**Electron affinity, ionisation energy and band gap of films that contain aluminium**

The table lists the electron affinity, ionisation energy and band gap of 6 films that contain aluminium, calculated with PBE+D3 in GPAW. Structural relaxation was done separately, with LDA.

| crystal | crystal structure | film | electron affinity (eV) | ionisation energy (eV) | band gap (eV) |
|---|---|---|---|---|---|
| AlGaO3(001) | C2/m | 11.0 Å | 5.2 | 6.810 | 1.62 |
| Al2Ga2In2As5P(11-20) | – | 8 Å, P at the surface | 4.0 | 5.156 | 1.13 |
| Al2Ga2In2SbAs5(11-20) | – | 8 Å, Sb at the surface | 4.0 | 4.939 | 0.99 |
| Al3AsP2(100) | Imm2 | 5.8 Å | 5.1 | 5.485 | 0.35 |
| Al2Ga2In2As5N(11-20) | – | 8 Å, N at the surface | 4.1 | 5.041 | 0.96 |
| AlGaInAs3(11-20) | – | 8 Å, As at the surface | 4.0 | 5.072 | 1.08 |

The ionisation energy tends to be higher where the electron affinity is larger. This does not hold for Al2Ga2In2As5N(11-20) and Al2Ga2In2As5P(11-20). The electron affinity of Al2Ga2In2As5N(11-20), 4.1 eV, exceeds the 4.0 eV of Al2Ga2In2As5P(11-20), but the ionisation energy of Al2Ga2In2As5N(11-20) is lower: 5.041 eV against 5.156 eV. Range of the ionisation energy: from 4.939 eV for Al2Ga2In2SbAs5(11-20) to 6.810 eV for AlGaO3(001).